### Results for crystals that contain scandium: density and mean nearest-neighbour distance

This page collects calculated density and mean nearest-neighbour distance for 9 crystals that contain scandium. The calculations used PET-MAD-S 1.6+D3(BJ) as implemented in UPET. Unlike the other columns, the mean atomic mass needs no calculation and follows from the formula.

| crystal | structure | density (g/cm³) | mean atomic mass (u) | mean nearest-neighbour distance (Å) |
|---|---|---|---|---|
| ScAlN2 | P4/mmm | 4.220 | 25 | 2.1385 |
| ScF3 | ReO3 type | 2.599 | 25 | 2.0119 |
| ScAl2GaO6 | R3 | 4.635 | 26 | 1.9044 |
| Sc2Al2GaInN6 | C2 | 5.643 | 34 | 2.0723 |
| KScS2 | R-3m | 2.733 | 37 | 2.7293 |
| ScAgP2S6 | P-31c | 3.212 | 41 | 2.1582 |
| Sc2InN3 | I4/mmm | 5.877 | 41 | 2.2199 |
| Sc2GaIn3N6 | Cm | 7.079 | 49 | 2.2034 |
| ScBiTe3 | R3m | 6.628 | 127 | 2.9537 |

Sorting by mean atomic mass roughly sorts by mean nearest-neighbour distance too: a higher mean atomic mass mostly goes with a larger mean nearest-neighbour distance. Sc2GaIn3N6 and KScS2 break the pattern. Sc2GaIn3N6 has the higher mean atomic mass, 49 u to 37 u, but its mean nearest-neighbour distance is smaller, 2.2034 Å to 2.7293 Å. Across the table the mean nearest-neighbour distance ranges from 1.9044 Å for ScAl2GaO6 to 2.9537 Å for ScBiTe3.

These calculations say nothing about whether each crystal can be made. Some of them have never been more than hypothetical.